### Computed electron affinity, ionisation energy and minimum direct gap of films with (11-20) faces

For 8 films with (11-20) faces, the electron affinity, ionisation energy and minimum direct gap were computed at the LDA level with PySCF. The values are given in the table. Structural relaxation had been performed beforehand with PBEsol.

| crystal | crystal structure | film | electron affinity (eV) | ionisation energy (eV) | minimum direct gap (eV) |
|---|---|---|---|---|---|
| Ge2Sn3C(11-20) | P3m1 | 4.1 Å | 4.48 | 4.837 | 0.60 |
| CdHgTeS(11-20) | R3m | 8.7 Å | 4.53 | 5.401 | 0.87 |
| Ge2SnS3(11-20) | P3m1 | 7.7 Å | 4.26 | 5.092 | 0.98 |
| SnPbTeSe(11-20) | R3m | 4.4 Å | 3.92 | 4.947 | 1.12 |
| In2CS(11-20) | P3m1 | 3.8 Å | 4.46 | 5.504 | 1.46 |
| HgSe(11-20) | wurtzite | 4.3 Å | 4.06 | 5.562 | 1.50 |
| Cd2SeS(11-20) | P3m1 | 8.4 Å | 4.44 | 6.081 | 1.64 |
| Al2InAsP2(11-20) | P3m1 | 4.0 Å | 4.09 | 6.053 | 2.09 |

Of the crystals listed, Al2InAsP2(11-20) had the largest minimum direct gap (2.09 eV) and Ge2Sn3C(11-20) the smallest (0.60 eV). The ionisation energy tended to rise with the minimum direct gap. Against this tendency, the minimum direct gap of SnPbTeSe(11-20) (1.12 eV) exceeded that of CdHgTeS(11-20) (0.87 eV), while the ionisation energy of SnPbTeSe(11-20), at 4.947 eV, was lower than that of CdHgTeS(11-20), at 5.401 eV.